Calculated distance to the site's neighbours and change in volume per atom for scandium-doped crystals

We ran PBEsol calculations in GPAW on 9 scandium-doped crystals, and what you see in the table are the resulting distance to the site's neighbours and change in volume per atom.

| crystal | crystal structure | defect | mean distance to neighbours (Å) | change in volume (%) |
|---|---|---|---|---|
| HfV2 | cubic Laves | Sc-doped, cell of 24 atoms | 3.11 | 1.043 |
| Li | R-3m | Sc-doped, cell of 48 atoms | 3.11 | -0.044 |
| Ti2Al9W | P4/mmm | Sc-doped, cell of 24 atoms | 2.84 | 1.529 |
| YZrHCl | R3m | Sc-doped, cell of 28 atoms | 2.68 | -1.434 |
| SiGe2Sn | R3m | Sc-doped, cell of 32 atoms | 2.63 | -0.586 |
| GaCuSe2 | I-42d | Sc-doped, cell of 32 atoms | 2.56 | 3.621 |
| ZrTiC2 | R-3m | Sc-doped, cell of 28 atoms | 2.27 | 1.383 |
| HfNbAlC | P-3m1 | Sc-doped, cell of 32 atoms | 2.25 | 0.208 |
| NbC | rock salt | Sc-doped, cell of 32 atoms | 2.24 | 0.349 |

Change in volume per atom and distance to the site's neighbours don't seem to be connected in any clear way for these crystals.